**Results for crystals of space group P2_1/c: mean nearest-neighbour distance and density**

For 15 crystals of space group P2_1/c, the mean nearest-neighbour distance and density were calculated with MACE-MPA-0 using MACE. The results are tabulated below. Mean atomic mass was not a result of the runs. It was worked out from each formula.

| crystal | mean nearest-neighbour distance (Å) | mean atomic mass (u) | density (g/cm³) |
|---|---|---|---|
| La2S2O | 2.597 | 71.59 | 5.24 |
| HfS2 | 2.569 | 80.87 | 6.72 |
| PdPtGe2 | 2.516 | 111.69 | 11.15 |
| K2Cd2O3 | 2.348 | 50.14 | 4.32 |
| TiMnS4 | 2.328 | 38.51 | 3.93 |
| Co2SiGe | 2.295 | 54.65 | 7.28 |
| FeAsS | 2.246 | 54.28 | 6.26 |
| La2ScInO6 | 2.178 | 53.36 | 6.35 |
| ZrO2 | 2.110 | 41.07 | 5.54 |
| Sr2CaWO6 | 2.109 | 49.52 | 5.71 |
| TiVO4 | 1.946 | 27.13 | 4.27 |
| Li2ZnO2 | 1.934 | 22.25 | 3.36 |
| TiTe2O6 | 1.911 | 44.34 | 4.37 |
| SnSiO4 | 1.828 | 35.13 | 5.76 |
| MgInPO5 | 1.717 | 31.26 | 3.89 |

Of the crystals in the table, La2S2O had the largest mean nearest-neighbour distance (2.597 Å) and MgInPO5 the smallest mean nearest-neighbour distance (1.717 Å). Crystals with a larger mean nearest-neighbour distance mostly had a higher mean atomic mass as well. Against this tendency, the mean atomic mass of TiMnS4 (38.51 u) was lower than that of La2ScInO6 (53.36 u), even though TiMnS4 had the larger mean nearest-neighbour distance (2.328 Å against 2.178 Å).